The table below lists the maximum atomic spin moment and maximum gap near the Fermi level of 8 point defects in crystals that contain lead, all calculated with HSE06 in VASP 6.6.1. Before these calculations, all structures were relaxed with PBEsol.

| crystal | crystal structure | defect | max. spin moment of an atom (μB) | max. gap near the Fermi level (eV) |
|---|---|---|---|---|
| SnPbTeS | R3m | Te vacancy, cell of 27 atoms | 0.00 | 0.51 |
| HfTiPb2O6 | Pmm2 | Ti-on-Pb antisite, cell of 30 atoms | 1.07 | 1.46 |
| PbSe | rock salt | Pb interstitial, cell of 33 atoms | 0.18 | 0.47 |
| Si3PbC4 | Pmm2 | Pb vacancy, cell of 31 atoms | 0.38 | 0.60 |
| PbI2 | – | Tl-doped, sheet, cell of 36 atoms | 0.26 | 2.14 |
| PbTe | rock salt | Al-doped, cell of 32 atoms | 0.13 | 0.24 |
| ZrTi2Pb3O9 | Pmm2 | Ti vacancy, cell of 29 atoms | 0.70 | 1.36 |
| SnPbTe2 | R-3m | Sn-on-Te antisite, cell of 28 atoms | 0.00 | 0.27 |

The maximum gap near the Fermi level ranges from 0.24 eV for Al-doped PbTe up to 2.14 eV for Tl-doped PbI2. There is a rough trend that the maximum atomic spin moment is larger where the maximum gap near the Fermi level is larger. The trend breaks for Tl-doped PbI2 and the Ti vacancy in ZrTi2Pb3O9. Tl-doped PbI2 has a maximum gap near the Fermi level of 2.14 eV and the Ti vacancy in ZrTi2Pb3O9 one of 1.36 eV, yet the maximum atomic spin moment is 0.26 μB for Tl-doped PbI2 and 0.70 μB for the Ti vacancy in ZrTi2Pb3O9, so smaller for Tl-doped PbI2.